Listed here are 8 crystals that contain selenium together with their volume per atom and Young's modulus, which were computed with r2SCAN+D3(BJ)-ATM using the unnamed code. The column of mean atomic masses is taken from the formulas and does not come from the calculations.

```
crystal	mean atomic mass (u)	volume per atom (Å³)	Young's modulus (GPa)
RuSe2 (P6_3/mmc)	86.34	20.494	52.6
MgZnSeS (P3m1)	50.18	22.520	62.1
BaAg2GeSe4 (I222)	92.70	26.530	42.4
RuSe2 (CdI2 type)	86.34	19.435	51.8
MgCdSeS (P3m1)	61.94	25.404	46.5
ZnCdSe2 (R3m)	83.93	25.372	55.0
SnSeS (P3m1)	76.58	24.864	50.0
BaLiAgGeSe4 (I-4)	80.08	25.846	46.9
```

In general, a higher Young's modulus goes along with a smaller volume per atom in this set. MgZnSeS and RuSe2 (CdI2 type) go against this: MgZnSeS has the higher Young's modulus of the two (62.1 GPa against 51.8 GPa), yet its volume per atom is larger (22.520 Å³ against 19.435 Å³). At one end of the range stands MgZnSeS, whose Young's modulus of 62.1 GPa is the highest in the table, and at the other end BaAg2GeSe4, with 42.4 GPa. The calculations do not establish that each of these crystals can be made, and some of them have so far existed only on paper.